Calculations with PBE in GPAW 26.7.0 gave the effective electron mass, effective hole mass and band gap shown here. The set covers 14 crystals that contain oxygen.

| crystal | electron mass (mₑ) | hole mass (mₑ) | band gap (eV) |
|---|---|---|---|
| HfTiSi2N4O2 (P1) | 1.827 | 1.371 | 2.48 |
| CsAg3O2 (P-3m1) | 1.321 | 0.752 | 1.39 |
| YNbO4 (Cmmm) | 0.891 | 2.363 | 2.28 |
| Ba3Mg2HgB3O9F3 (R3) | 0.749 | 2.783 | 2.80 |
| TaNbO5 (Pmn2_1) | 0.607 | 2.306 | 2.19 |
| NaScZr2O6 (Amm2) | 0.598 | 1.869 | 3.20 |
| LaLuMgO4 (I4mm) | 0.573 | 2.277 | 2.98 |
| TiGeO4 (Pmn2_1) | 0.572 | 1.775 | 1.56 |
| Sr2CaO3 (P-3m1) | 0.550 | 0.870 | 3.41 |
| ScInO3 (R-3) | 0.438 | 1.880 | 3.11 |
| ZnCdP2O7 (C2) | 0.417 | 1.647 | 3.25 |
| ScAlGa2O6 (Cm) | 0.330 | 2.334 | 2.64 |
| MgSnO3 (R32) | 0.260 | 2.149 | 2.23 |
| MgZn4O5 (Cm) | 0.188 | 0.551 | 1.07 |

Top of the range in effective electron mass: HfTiSi2N4O2, 1.827 mₑ. Bottom: MgZn4O5, 0.188 mₑ. No clear trend links the effective electron mass to the effective hole mass here.